## Defect formation energy and maximum shift of a host atom of point defects in crystals that contain selenium

For 10 point defects in crystals that contain selenium, we worked out the defect formation energy and maximum shift of a host atom. The method was SevenNet-0+D3(BJ), and the program was SevenNet. The table shows the values.

| crystal | crystal structure | defect | defect formation energy (eV) | max. shift of a host atom (Å) |
|---|---|---|---|---|
| InSbTe2Se | R3m | Te vacancy (next to 3 In), cell of 34 atoms | 0.74 | 0.2 |
| MgHgSe2 | P3m1 | Se-on-Hg antisite, cell of 36 atoms | 1.08 | 0.1 |
| W2Se3S | P3m1 | W vacancy (next to 3 S and 3 Se), cell of 23 atoms | 3.35 | 0.1 |
| Hf2TeSe3 | P2_1/m | Hf vacancy (next to 6 Se), cell of 23 atoms | 5.59 | 1.5 |
| Mo4Te2SeS5 | P3m1 | S vacancy (site 4 of 5), cell of 35 atoms | 3.36 | 0.1 |
| Ga3InSe3S | P3m1 | Se vacancy (site 1 of 3), cell of 31 atoms | 2.38 | 0.1 |
| Sb2SeSI2 | Pmn2_1 | Li interstitial, cell of 25 atoms | −1.80 | 0.2 |
| BiSe | P-3m1 | Bi vacancy (site 3 of 3), cell of 35 atoms | 1.17 | 0.2 |
| HfSeS | P3m1 | Se-on-S antisite, cell of 27 atoms | 0.52 | 0.0 |
| W2TeSe2S | P3m1 | Se vacancy (site 1 of 2), cell of 23 atoms | 2.95 | 0.1 |

The Hf vacancy in Hf2TeSe3 has the highest defect formation energy in the table, at 5.59 eV. The Li interstitial in Sb2SeSI2 has the lowest defect formation energy, at −1.80 eV. Looking at the defect formation energy and the maximum shift of a host atom together, we find no clear relation between them. 4 crystals in the table contain tellurium. Their mean defect formation energy is 3.16 eV. The other crystals have a mean defect formation energy of 1.12 eV.